Worked example: density, mean nearest-neighbour distance and formation energy of crystals that contain aluminium

We start with a table of 19 crystals that contain aluminium. Its columns show the density, mean nearest-neighbour distance and formation energy, each calculated with Quantum ESPRESSO at the WC level. It is worth remembering that not all of these crystals need to be makeable, and calculations of this kind cannot tell us which are. Some exist only on paper.

\begin{tabular}{lrrr}
\hline
crystal & density (g/cm³) & mean nearest-neighbour distance (Å) & formation energy (eV/atom) \\
\hline
CaAl2Si2 (P-3m1) & 2.4 & 2.607 & -0.3203 \\
ScAlP2 (P3m1) & 2.4 & 2.416 & -0.7092 \\
GaAlP2 (P3m1) & 3.2 & 2.365 & -0.4911 \\
ScAl2B3N6 (P31m) & 3.4 & 1.655 & -0.9721 \\
TiAlN2 (P-4m2) & 3.8 & 1.933 & -1.3129 \\
Al3Cu (Cu3Au type) & 4.1 & 2.750 & -0.0419 \\
ZrAl3 (Cu3Au type) & 4.2 & 2.880 & -0.4858 \\
AlSb (wurtzite) & 4.2 & 2.662 & -0.1345 \\
TiAlSb2 (P-4m2) & 4.4 & 2.681 & 0.1268 \\
AlInSbP (P3m1) & 4.5 & 2.490 & -0.1920 \\
Al2MoO6 (P4\_2/mnm) & 4.7 & 1.892 & -2.5524 \\
AlGa2SbAs2 (P3m1) & 4.9 & 2.486 & -0.2252 \\
Al2SbAs (P4/mmm) & 5.0 & 2.748 & -0.0498 \\
AlSb (I-4m2) & 5.4 & 2.818 & 0.0448 \\
AlSb (Immm) & 5.5 & 2.834 & 0.0241 \\
Al2CuAg (Heusler) & 6.4 & 2.669 & -0.0310 \\
AlMo2 (fluorite) & 7.0 & 2.559 & 0.8971 \\
AlCu2Ag (P-3m1) & 7.9 & 2.582 & -0.0149 \\
AlFe2W (Heusler) & 11.0 & 2.512 & -0.2238 \\
\hline
\end{tabular}

In most cases, a crystal whose formation energy is higher also has a larger mean nearest-neighbour distance. Compare AlMo2 with ZrAl3. Although AlMo2 has the higher formation energy of the two (0.8971 eV/atom and -0.4858 eV/atom), its mean nearest-neighbour distance of 2.559 Å is smaller than the 2.880 Å of ZrAl3. GaAlP2 and ZrAl3 have nearly the same formation energy (-0.4911 eV/atom and -0.4858 eV/atom), but their mean nearest-neighbour distance differs clearly: 2.365 Å against 2.880 Å.